**Computed density, elastic constant C11 and shear modulus of crystals that contain indium**

Values of density, elastic constant C11 and shear modulus were calculated for 14 crystals that contain indium using MACE-MPA-0 in MACE and are tabulated here.

```
crystal                density (g/cm³)  C11 (GPa)  shear modulus (GPa)
AgInTe2 (R3m)                      5.6         50                    7
GaIn3Sb4 (R3m)                     5.4         73                   19
CaIn2SbP (P6_3mc)                  4.8         64                   20
GaIn2SbAs2 (I-4m2)                 5.3         80                   21
Sc2AlInSe6 (R3)                    4.9         94                   23
AlIn2As3 (P3m1)                    4.9         95                   23
Sc2Al3InN6 (P3m1)                  4.0        255                   26
LiInSi (half-Heusler)              4.1         84                   27
TmInAu2 (Heusler)                 13.4        117                   28
ScInCu2O4 (P-3m1)                  5.3        176                   36
AlGaIn2P4 (P-42m)                  4.0        116                   38
ScAlIn2O6 (P4/mmm)                 5.5        214                   52
InFe2Co4Sb (R-3m)                  9.1        301                   58
GaInO3 (R3c)                       6.8        295                   72
```

The elastic constant C11 mostly increases along with the shear modulus, with some exceptions. One exception is AlGaIn2P4 compared with Sc2Al3InN6. Its shear modulus of 38 GPa exceeds the 26 GPa of Sc2Al3InN6, while its elastic constant C11 of 116 GPa is lower than the 255 GPa of Sc2Al3InN6. Splitting the table, the 3 crystals that contain oxygen give a mean shear modulus of 53 GPa and the others a mean of 26 GPa.